## Results for crystals that contain antimony, band gap and volume per atom

What follows is a table of band gap and volume per atom for 11 crystals that contain antimony, computed with PBEsol+D3 in SIESTA. Mean atomic mass in the table comes from the formula, not from the calculations.

\begin{tabular}{lrrrr}
\hline
crystal & structure & mean atomic mass (u) & band gap (eV) & volume per atom (Å³) \\
\hline
SbOF & Pnma & 52.3 & 3.0 & 15.6 \\
Al6SbAs3P2 & Cm & 47.5 & 1.4 & 23.0 \\
AlIn4SbP4 & I-4 & 73.2 & 0.9 & 25.7 \\
B4Sb3As & I-42m & 60.4 & 0.8 & 16.9 \\
LiSbS2 & R-3m & 48.2 & 0.8 & 19.6 \\
Al6Sb2As3P & Pmm2 & 55.1 & 0.8 & 24.3 \\
BiSbTeSe2 & R3m & 123.3 & 0.3 & 28.2 \\
Ga2SbP & P-4m2 & 73.0 & 0.2 & 24.1 \\
In2SbP & P-4m2 & 95.6 & 0.0 & 29.6 \\
In2BiSb & R3m & 140.1 & 0.0 & 36.0 \\
In8Sb7As & Fmm2 & 115.4 & 0.0 & 33.6 \\
\hline
\end{tabular}

There is a tendency for volume per atom and band gap to move in opposite directions: where the volume per atom is larger, the band gap is usually smaller. Al6SbAs3P2 goes against this: its volume per atom is larger than that of B4Sb3As (23.0 Å³ against 16.9 Å³), yet its band gap is larger, 1.4 eV against 0.8 eV. Mean band gap: 0.2 eV for the 4 crystals that contain indium, 1.0 eV for all the others.

Whether every crystal here can be made is not something these calculations show. Some are known only on paper.